## Results: mean nearest-neighbour distance, minimum direct gap and surface energy of films that contain zinc

This page collects the mean nearest-neighbour distance, minimum direct gap and surface energy of 17 films that contain zinc, as calculated with PBEsol in Quantum ESPRESSO.

<table>
<tr><th>crystal</th><th>crystal structure</th><th>film</th><th>mean nearest-neighbour distance (Å)</th><th>minimum direct gap (eV)</th><th>surface energy (J/m²)</th></tr>
<tr><td>Zn4CdTe5(11-20)</td><td>R3m</td><td>4.3 Å</td><td>2.58</td><td>2.3</td><td>0.258</td></tr>
<tr><td>ZnTe(10-10)</td><td>wurtzite</td><td>7.4 Å</td><td>2.57</td><td>1.8</td><td>0.290</td></tr>
<tr><td>ZnCdHgSe3(11-20)</td><td>P3m1</td><td>6.3 Å</td><td>2.50</td><td>1.2</td><td>0.300</td></tr>
<tr><td>Zn2CdSe3(11-20)</td><td>P3m1</td><td>6.1 Å</td><td>2.43</td><td>1.7</td><td>0.381</td></tr>
<tr><td>Zn3SeS2(100)</td><td>Imm2</td><td>9.6 Å</td><td>2.30</td><td>2.2</td><td>0.481</td></tr>
<tr><td>Zn4CdSeS4(11-20)</td><td>R3m</td><td>3.9 Å</td><td>2.28</td><td>2.5</td><td>0.366</td></tr>
<tr><td>Zn5Se2S3(11-20)</td><td>R3m</td><td>3.9 Å</td><td>2.28</td><td>2.8</td><td>0.364</td></tr>
<tr><td>ZnCdF4(010)</td><td>Cmmm</td><td>14.0 Å</td><td>2.07</td><td>2.7</td><td>0.419</td></tr>
<tr><td>CaZnF4(010)</td><td>Cmmm</td><td>7.1 Å</td><td>2.06</td><td>4.8</td><td>0.439</td></tr>
<tr><td>Zn3SO2(110)</td><td>Cmc2_1</td><td>5.1 Å</td><td>1.97</td><td>2.1</td><td>0.667</td></tr>
<tr><td>ScZnInO4(11-20)</td><td>R3m</td><td>3.4 Å</td><td>1.96</td><td>2.4</td><td>0.914</td></tr>
<tr><td>ZnCdO2(11-20)</td><td>P3m1</td><td>5.1 Å</td><td>1.96</td><td>1.1</td><td>0.814</td></tr>
<tr><td>Ta2ZnO6(001)</td><td>P4_2/mnm</td><td>13.7 Å</td><td>1.92</td><td>2.5</td><td>2.060</td></tr>
<tr><td>MgZn2O3(11-20)</td><td>P3m1</td><td>6.5 Å</td><td>1.90</td><td>1.8</td><td>1.151</td></tr>
<tr><td>Na2ZnGeO4(110)</td><td>C222_1</td><td>10.9 Å</td><td>1.90</td><td>2.7</td><td>0.455</td></tr>
<tr><td>ZnGeN2(100)</td><td>Pna2_1</td><td>10.9 Å</td><td>1.85</td><td>1.1</td><td>1.754</td></tr>
<tr><td>Zn2GeO4(110)</td><td>I-42d</td><td>7.6 Å</td><td>1.81</td><td>2.3</td><td>0.924</td></tr>
</table>

A larger mean nearest-neighbour distance tends to go with a lower surface energy, although not in every case. This does not hold for Zn3SeS2(100) and ZnCdF4(010). The mean nearest-neighbour distance of Zn3SeS2(100) is larger (2.30 Å against 2.07 Å), but its surface energy of 0.481 J/m² is higher than the 0.419 J/m² of ZnCdF4(010). Likewise, ScZnInO4(11-20) and Na2ZnGeO4(110) do not follow the trend. The mean nearest-neighbour distance of ScZnInO4(11-20) is larger, at 1.96 Å against 1.90 Å for Na2ZnGeO4(110), yet the surface energy of ScZnInO4(11-20), 0.914 J/m², is higher than that of Na2ZnGeO4(110), 0.455 J/m². Ta2ZnO6(001) and Na2ZnGeO4(110) have almost the same mean nearest-neighbour distance (1.92 Å and 1.90 Å), but their surface energy differs clearly: 2.060 J/m² against 0.455 J/m². The surface energy is highest for Ta2ZnO6(001) and lowest for Zn4CdTe5(11-20), at 2.060 J/m² and 0.258 J/m² respectively. Averaged over the 7 entries that contain oxygen, the surface energy comes to 0.998 J/m², against 0.505 J/m² for the remaining crystals.